VASP calculations with HSE06 give the net spin moments per atom of the 9 crystals that contain silver listed here. Structures were relaxed beforehand with r2SCAN. The mean atomic mass requires no calculation beyond the formula.

| crystal | mean atomic mass (u) | net moment per atom (μB) |
|---|---|---|
| Mn2GaAgSe4 (I-42m) | 75.4 | 1.250 |
| MnAg3 (Cu3Au type) | 94.6 | 1.192 |
| TlFeAg2S4 (I-4) | 75.5 | 0.624 |
| Ti2Cr2CuAgS8 (Imm2) | 44.8 | 0.429 |
| KMnAgCl6 (P312) | 46.1 | 0.333 |
| VBeAg2Se4 (I-4) | 73.9 | 0.125 |
| NaVAgF6 (F-43m) | 32.9 | 0.111 |
| VInAgF6 (F-43m) | 43.1 | 0.111 |
| VTlAgF6 (F-43m) | 53.0 | 0.111 |

Where the net spin moment per atom is larger, the mean atomic mass is usually higher too. One departure: Ti2Cr2CuAgS8 exceeds VBeAg2Se4 in net spin moment per atom (0.429 μB against 0.125 μB), while its mean atomic mass of 44.8 u is lower than the 73.9 u of VBeAg2Se4. Averaged over the 3 crystals that contain manganese, the net spin moment per atom is 0.925 μB. The remaining crystals average 0.252 μB.